# Films that contain germanium compared by minimum direct gap, mean nearest-neighbour distance and surface energy

For 10 films that contain germanium, the minimum direct gap, mean nearest-neighbour distance and surface energy were calculated with Quantum ESPRESSO 7.5 at the PBE level and are given in the table.

```
crystal            crystal structure    film  minimum direct gap (eV)  mean nearest-neighbour distance (Å)  surface energy (J/m²)
GeSn4Te4Se(11-20)                R3m   4.4 Å                    0.860                                 2.87                    0.2
Ge2TeS(010)                       Cm   6.1 Å                    1.016                                 2.51                    0.3
HfGeO4(100)                    I-4m2   5.8 Å                    2.594                                 1.87                    0.7
Si4GeC3(010)                      Cm   8.1 Å                    0.835                                 1.92                    0.9
GeSnO4(001)                   P2_1/c  10.3 Å                    1.039                                 1.88                    1.2
GeO2(100)                       Pbcn   6.6 Å                    2.048                                 1.84                    1.3
SiGeO4(010)                       Pc  21.4 Å                    2.824                                 1.66                    1.4
LiGeBO4(100)                     I-4   9.1 Å                    3.373                                 1.58                    1.4
ZnGeN2(010)                   Pna2_1   6.5 Å                    1.656                                 1.86                    1.5
SiGeN2O(100)                    P2_1   4.8 Å                    2.751                                 1.66                    1.6
```

SiGeN2O(100) has the highest surface energy (1.6 J/m²) and GeSn4Te4Se(11-20) the lowest (0.2 J/m²). A higher surface energy usually goes together with a smaller mean nearest-neighbour distance in this table. The trend is broken by ZnGeN2(010) and SiGeO4(010). With 1.5 J/m², ZnGeN2(010) has a higher surface energy than SiGeO4(010) with 1.4 J/m², but the mean nearest-neighbour distance of ZnGeN2(010) (1.86 Å) is larger than that of SiGeO4(010) (1.66 Å). The 6 crystals that contain oxygen have a mean surface energy of 1.3 J/m². For the others, the mean is 0.7 J/m².